# Exercise: band gaps for a set of crystals of three elements

The band gaps of 9 crystals of three elements appear in the table that follows. They come from calculations with r2SCAN, carried out in GPAW. All geometries were taken from earlier relaxations with PBEsol. The mean atomic mass column is obtained from the formula alone, not from the computed results.

```
crystal   structure  mean atomic mass (u)  band gap (eV)
Ga5InP6          R3                  54.1          1.681
Zr3HfC4       Pm-3m                  62.5          0.000
Cd6Te5Se         Cm                 116.0          1.092
ZrTiGe2        Pmmn                  71.1          0.000
V6As5P        P-62m                  59.3          0.000
TaAlRu2      P4/mmm                 102.5          0.000
LiAgF2         R-3m                  38.2          2.213
Na4SeS       P4/mmm                  33.8          2.837
BaSrF4       P4/nmm                  50.2          7.396
```

The band gap and the mean atomic mass broadly move in opposite directions: the crystals with a larger band gap are, for the most part, those with a lower mean atomic mass. Compare Cd6Te5Se with Zr3HfC4. The band gap of Cd6Te5Se is larger (1.092 eV against 0.000 eV), while its mean atomic mass is higher (116.0 u against 62.5 u).